I ran SevenNet-l3i5 calculations in SevenNet 0.13.0 for 8 crystals of space group Pmmn that contain nitrogen. The table gives their density and volume per atom. The mean atomic mass is not a result of the calculations. It follows from the formula.

\begin{tabular}{lrrr}
\hline
crystal & mean atomic mass (u) & density (g/cm³) & volume per atom (Å³) \\
\hline
TaNbN2 & 75 & 11.460 & 10.935 \\
HfVN2 & 64 & 10.304 & 10.372 \\
HfTiN2 & 64 & 9.828 & 10.744 \\
Zr2CN & 52 & 6.777 & 12.771 \\
Y4AlInN6 & 48 & 5.915 & 13.602 \\
InBN2 & 38 & 5.368 & 11.882 \\
Sc3InN4 & 38 & 4.546 & 13.960 \\
ScBN2 & 21 & 3.509 & 9.913 \\
\hline
\end{tabular}

The highest density belongs to TaNbN2, with 11.460 g/cm³. The lowest belongs to ScBN2, with 3.509 g/cm³. Crystals with a higher mean atomic mass mostly have a higher density as well. It is a tendency, not a strict rule. For reference, density is mean atomic mass over volume per atom. Using u and Å³, the factor 1.6605 turns that ratio into g/cm³.